Calculations with SevenNet-0 in SevenNet supply the density and mean nearest-neighbour distance of 6 crystals of space group P321 that contain oxygen, and these values make up the table below.

```
crystal         density (g/cm³)  mean nearest-neighbour distance (Å)
Ba3VGa3Si2O14              4.79                               1.8698
SiGeO4                     2.64                               1.6720
SnSiO4                     2.93                               1.7583
ZrSiO4                     2.45                               1.7705
Ba3NbGa3Si2O14             4.84                               1.8777
Ba3TaGa3Si2O14             5.29                               1.8774
```

A general tendency may be observed here: the larger the mean nearest-neighbour distance, the higher, as a rule, the density. One exception is ZrSiO4. Its mean nearest-neighbour distance of 1.7705 Å exceeds the 1.6720 Å of SiGeO4, while its density, at 2.45 g/cm³, is lower than that of SiGeO4, at 2.64 g/cm³. The density increases steadily along Ba3VGa3Si2O14 4.79 g/cm³, Ba3NbGa3Si2O14 4.84 g/cm³, Ba3TaGa3Si2O14 5.29 g/cm³, where one element is replaced by the next one down its group. The density is highest for Ba3TaGa3Si2O14, which reaches 5.29 g/cm³, and lowest for ZrSiO4, which has 2.45 g/cm³.